The table lists the mean nearest-neighbour distance, density and band gap of 15 crystals that contain tellurium. All values were calculated with SCAN in GPAW.

| crystal | structure | mean nearest-neighbour distance (Å) | density (g/cm³) | band gap (eV) |
|---|---|---|---|---|
| MgTe | wurtzite | 2.7959 | 3.74 | 3.10 |
| BaTe | rock salt | 3.5335 | 4.99 | 1.94 |
| ZnTe | zinc blende | 2.6277 | 5.74 | 1.65 |
| In2Te5 | I4/m | 2.8495 | 5.85 | 1.26 |
| Cd12Te2Se9S | Cm | 2.6375 | 5.57 | 0.96 |
| B2Te5 | I4/m | 2.3804 | 5.82 | 0.93 |
| Cd2TeSe | P-4m2 | 2.7046 | 5.70 | 0.81 |
| B2TeC | I-42d | 1.8463 | 5.89 | 0.45 |
| PbTe | NiAs type | 3.2639 | 8.02 | 0.20 |
| HgCdTe2 | P3m1 | 2.8116 | 6.87 | 0.00 |
| CdTe | rock salt | 3.0231 | 7.21 | 0.00 |
| HgTe | wurtzite | 2.8081 | 7.98 | 0.00 |
| GeSnTe2 | P4/mmm | 3.0684 | 6.41 | 0.00 |
| LiGaTe2 | R-3m | 2.8680 | 5.61 | 0.00 |
| InTe | rock salt | 3.0938 | 6.80 | 0.00 |

The band gap and the density tend to move in opposite directions. A larger band gap mostly goes with a lower density. B2TeC is an exception. Its band gap is larger than that of LiGaTe2 (0.45 eV against 0.00 eV). But its density is higher: 5.89 g/cm³ against 5.61 g/cm³.